I ran PBE calculations in Quantum ESPRESSO 7.5 for 8 crystals that contain gallium, and the table gives the resulting formation energies. The mean atomic mass requires no calculation beyond the formula itself.

| crystal | formation energy (eV/atom) | mean atomic mass (u) |
|---|---|---|
| YSc2AlGa2N6 (Pmm2) | -0.9905 | 35.77 |
| AlGa5As5P (Pm) | -0.3833 | 65.10 |
| TiGa3 (I4/mmm) | -0.3718 | 64.26 |
| Ga4BSb3As2 (R3m) | -0.0428 | 80.48 |
| AlGaSbN (Pmm2) | -0.1335 | 58.12 |
| AlGaIn2Sb4 (Cm) | -0.1222 | 101.67 |
| GaIn3As3P (Amm2) | -0.2597 | 83.74 |
| Ti2GaSi (Pmc2_1) | -0.5911 | 48.39 |

The formation energy ranges from -0.9905 eV/atom for YSc2AlGa2N6 to -0.0428 eV/atom for Ga4BSb3As2. On the whole, the mean atomic mass follows the formation energy: where the formation energy is higher, the mean atomic mass is usually higher too. An exception is AlGaSbN: its formation energy (-0.1335 eV/atom) is higher than that of AlGa5As5P (-0.3833 eV/atom), yet its mean atomic mass (58.12 u) is lower than that of AlGa5As5P (65.10 u). Of the crystals listed, 3 contain antimony. Their mean formation energy is -0.0995 eV/atom, while the others have a mean of -0.5193 eV/atom.